Outward shift of the neighbours, defect formation energy, maximum shift of a host atom and density of states near the Fermi level for silicon vacancies

The table lists the outward shift of the neighbours, defect formation energy, maximum shift of a host atom and density of states near the Fermi level of 8 silicon vacancies. All values were calculated with r2SCAN in the unnamed plane-wave code.

```json
[
  {"crystal": "NbPt2Si3", "crystal structure": "Pmc2_1", "defect": "Si vacancy (next to 1 Nb, 5 Pt and 2 Si), cell of 23 atoms", "mean outward shift of neighbours (Å)": 0.0, "defect formation energy (eV)": 2.739, "max. shift of a host atom (Å)": 0.095, "DOS within 0.4 eV of the Fermi level (states/eV per atom)": 0.4},
  {"crystal": "Si9C", "crystal structure": "R3m", "defect": "Si vacancy (site 3 of 9), cell of 39 atoms", "mean outward shift of neighbours (Å)": 0.0, "defect formation energy (eV)": 3.404, "max. shift of a host atom (Å)": 0.339, "DOS within 0.4 eV of the Fermi level (states/eV per atom)": 0.1},
  {"crystal": "WSiGe", "crystal structure": "C2/m", "defect": "Si vacancy, cell of 35 atoms", "mean outward shift of neighbours (Å)": 0.0, "defect formation energy (eV)": 2.248, "max. shift of a host atom (Å)": 0.183, "DOS within 0.4 eV of the Fermi level (states/eV per atom)": 0.3},
  {"crystal": "HfReSi", "crystal structure": "P-62m", "defect": "Si vacancy (9-fold site), cell of 26 atoms", "mean outward shift of neighbours (Å)": 0.0, "defect formation energy (eV)": 4.378, "max. shift of a host atom (Å)": 0.047, "DOS within 0.4 eV of the Fermi level (states/eV per atom)": 0.4},
  {"crystal": "Zr2WSi2", "crystal structure": "P4/mbm", "defect": "Si vacancy, cell of 29 atoms", "mean outward shift of neighbours (Å)": 0.0, "defect formation energy (eV)": 3.618, "max. shift of a host atom (Å)": 0.086, "DOS within 0.4 eV of the Fermi level (states/eV per atom)": 0.4},
  {"crystal": "LaIrSi3", "crystal structure": "I4mm", "defect": "Si vacancy (5-fold site), cell of 24 atoms", "mean outward shift of neighbours (Å)": 0.2, "defect formation energy (eV)": 1.832, "max. shift of a host atom (Å)": 0.251, "DOS within 0.4 eV of the Fermi level (states/eV per atom)": 0.3},
  {"crystal": "CoSi2", "crystal structure": "fluorite", "defect": "Si vacancy, cell of 47 atoms", "mean outward shift of neighbours (Å)": -0.1, "defect formation energy (eV)": 2.496, "max. shift of a host atom (Å)": 0.126, "DOS within 0.4 eV of the Fermi level (states/eV per atom)": 0.4},
  {"crystal": "Co3NiSi8", "crystal structure": "Cmmm", "defect": "Si vacancy (next to 2 Co and 2 Ni), cell of 23 atoms", "mean outward shift of neighbours (Å)": 0.0, "defect formation energy (eV)": 2.544, "max. shift of a host atom (Å)": 0.023, "DOS within 0.4 eV of the Fermi level (states/eV per atom)": 0.4}
]
```

In most cases, where the maximum shift of a host atom is larger, the density of states near the Fermi level is lower. Of all entries, the Si vacancy in Si9C shows the largest maximum shift of a host atom, 0.339 Å. At the other end is the Si vacancy in Co3NiSi8, with 0.023 Å. Neutral defects only. The reference for exchanged atoms is the pure elements.